The table holds calculated shear modulus, minimum optical phonon frequency and Debye temperature. It covers 9 crystals that contain aluminium. The method is PET-OMat-S, and the program is UPET.

| crystal | structure | shear modulus (GPa) | min. optical phonon at Γ (cm⁻¹) | elastic Debye temperature (K) |
|---|---|---|---|---|
| ScAl3Ga2N6 | Cm | 89.9 | 142.58 | 682.59 |
| BaHfAl2O6 | R3 | 84.2 | 150.93 | 518.50 |
| AlAuC2N4 | C2/m | 46.1 | 117.27 | 430.25 |
| AlCo2Ge2 | P-3m1 | 65.8 | 139.72 | 424.96 |
| AlRuBi2O6 | R-3 | 60.4 | 94.41 | 378.30 |
| Mg2AlCuS4 | I-42m | 25.8 | 90.85 | 377.17 |
| Al3Cu | P4/mmm | 28.3 | 90.09 | 360.91 |
| Al6CuPt3Rh2 | Cmmm | 55.9 | 70.22 | 328.29 |
| LaAlAu3Ge | P2/m | 30.1 | −28.55 | 200.69 |

The Debye temperatures mostly follow the minimum optical phonon frequencies. A crystal with a higher minimum optical phonon frequency usually has a higher Debye temperature. BaHfAl2O6 and ScAl3Ga2N6 are one exception to this. The minimum optical phonon frequency of BaHfAl2O6 is higher (150.93 cm⁻¹ against 142.58 cm⁻¹). Its Debye temperature is lower (518.50 K against 682.59 K). The minimum optical phonon frequency ranges from −28.55 cm⁻¹ for LaAlAu3Ge to 150.93 cm⁻¹ for BaHfAl2O6. In the phonon table, imaginary frequencies are listed with a minus sign. Any entry of this kind means the structure is not stable in this form.